This table lists the band gap, energy above the bulk and ionisation energy of 6 sheets that contain niobium, which I calculated with r2SCAN+D3(BJ) in VASP 6.6.1.

```
crystal             form  band gap (eV)  energy above the bulk (J/m²)  ionisation energy (eV)
Nb3ReSe8    single layer           0.26                         0.426                    5.62
NbSeSBr2    single layer           1.48                         0.265                    5.80
NbS2Br2     single layer           1.91                         0.253                    5.88
NbReMoS6    single layer           1.22                         0.440                    5.81
NbI2O           2 layers           1.14                         0.258                    5.50
Nb2SeS3Br4      3 layers           1.50                         0.272                    5.73
```

I find the highest ionisation energy for NbS2Br2 (5.88 eV) and the lowest ionisation energy for NbI2O (5.50 eV). Most crystals with a larger band gap also come out with a higher ionisation energy. Against this tendency, the ionisation energy of Nb2SeS3Br4 (5.73 eV) is lower than that of NbReMoS6 (5.81 eV), although Nb2SeS3Br4 has a larger band gap (1.50 eV against 1.22 eV). Of the crystals in the table, 3 contain bromine. Their mean ionisation energy is 5.80 eV, while the others average 5.64 eV.